Point defects in crystals that contain nickel: calculated density of states near the Fermi level, maximum shift of a host atom and defect formation energy

The table gives the density of states near the Fermi level, maximum shift of a host atom and defect formation energy of 16 point defects in crystals that contain nickel, all of which I computed at the LDA level using VASP.

<table>
<tr><th>crystal</th><th>crystal structure</th><th>defect</th><th>DOS within 0.4 eV of the Fermi level (states/eV per atom)</th><th>max. shift of a host atom (Å)</th><th>defect formation energy (eV)</th></tr>
<tr><td>TiNi5</td><td>F-43m</td><td>Ni-on-Ti antisite, cell of 24 atoms</td><td>1.267</td><td>0.008</td><td>1.58</td></tr>
<tr><td>Fe3Co2Ni</td><td>P4/mmm</td><td>Fe-on-Co antisite, cell of 24 atoms</td><td>1.194</td><td>0.020</td><td>−0.04</td></tr>
<tr><td>CoNiCu</td><td>P3m1</td><td>Co-on-Cu antisite, cell of 27 atoms</td><td>1.142</td><td>0.034</td><td>0.18</td></tr>
<tr><td>FeNi3Pt4</td><td>P-4m2</td><td>Fe vacancy, cell of 31 atoms</td><td>1.368</td><td>0.035</td><td>1.47</td></tr>
<tr><td>NiRu</td><td>R-3m</td><td>Ru vacancy, cell of 31 atoms</td><td>1.412</td><td>0.070</td><td>1.67</td></tr>
<tr><td>Co3NiSi8</td><td>I4/mmm</td><td>Co vacancy (site 1 of 2), cell of 23 atoms</td><td>0.246</td><td>0.082</td><td>2.90</td></tr>
<tr><td>Fe2Ni</td><td>I4/mmm</td><td>Fe vacancy, −0.5% biaxial strain in the (001) plane, cell of 26 atoms</td><td>1.335</td><td>0.106</td><td>2.07</td></tr>
<tr><td>LuNi2B2C</td><td>I4/mmm</td><td>C interstitial, cell of 31 atoms</td><td>0.368</td><td>0.114</td><td>2.12</td></tr>
<tr><td>Zr2Ni</td><td>I4/mcm</td><td>Zr-on-Ni antisite, cell of 24 atoms</td><td>1.084</td><td>0.125</td><td>2.83</td></tr>
<tr><td>NiPtSi2</td><td>P4mm</td><td>Ni vacancy, cell of 31 atoms</td><td>0.282</td><td>0.129</td><td>1.91</td></tr>
<tr><td>Ti2NiRuSi2</td><td>R-3m</td><td>Si-on-Ni antisite, cell of 24 atoms</td><td>0.546</td><td>0.159</td><td>1.27</td></tr>
<tr><td>La2NiSi3</td><td>P-6m2</td><td>Ni vacancy, cell of 23 atoms</td><td>0.596</td><td>0.215</td><td>1.30</td></tr>
<tr><td>TiNiSi2</td><td>P4/mmm</td><td>Si-on-Ti antisite, cell of 32 atoms</td><td>0.495</td><td>0.227</td><td>3.46</td></tr>
<tr><td>Al6NiRu</td><td>P-6m2</td><td>Ni-on-Al antisite (next to 7 Al, 1 Ni and 3 Ru), cell of 32 atoms</td><td>0.252</td><td>0.294</td><td>−1.04</td></tr>
<tr><td>CoNi3Si8</td><td>Pmmm</td><td>B interstitial, cell of 25 atoms</td><td>0.272</td><td>0.413</td><td>3.82</td></tr>
<tr><td>Al5Ni2Cu2Pt</td><td>P3m1</td><td>Ni interstitial, cell of 31 atoms</td><td>0.328</td><td>0.560</td><td>−0.89</td></tr>
</table>

The Ru vacancy in NiRu shows the highest density of states near the Fermi level in the table, 1.412 states/eV per atom, while the Co vacancy in Co3NiSi8 shows the lowest, 0.246 states/eV per atom. I observe a tendency for the maximum shift of a host atom to decrease as the density of states near the Fermi level increases, with some exceptions. Compare the Ni vacancy in La2NiSi3 and the Co vacancy in Co3NiSi8. The density of states near the Fermi level of the Ni vacancy in La2NiSi3 is higher (0.596 states/eV per atom against 0.246 states/eV per atom), but its maximum shift of a host atom is larger (0.215 Å against 0.082 Å), contrary to the tendency. The Ru vacancy in NiRu and the Ni-on-Ti antisite in TiNi5 form a further counterexample. Here the Ru vacancy in NiRu has the higher density of states near the Fermi level, 1.412 states/eV per atom compared with 1.267 states/eV per atom for the Ni-on-Ti antisite in TiNi5, whereas its maximum shift of a host atom, 0.070 Å, is larger than the 0.008 Å found for the Ni-on-Ti antisite in TiNi5.

Here the defects carry no charge, and atoms removed or added are exchanged with the pure elements.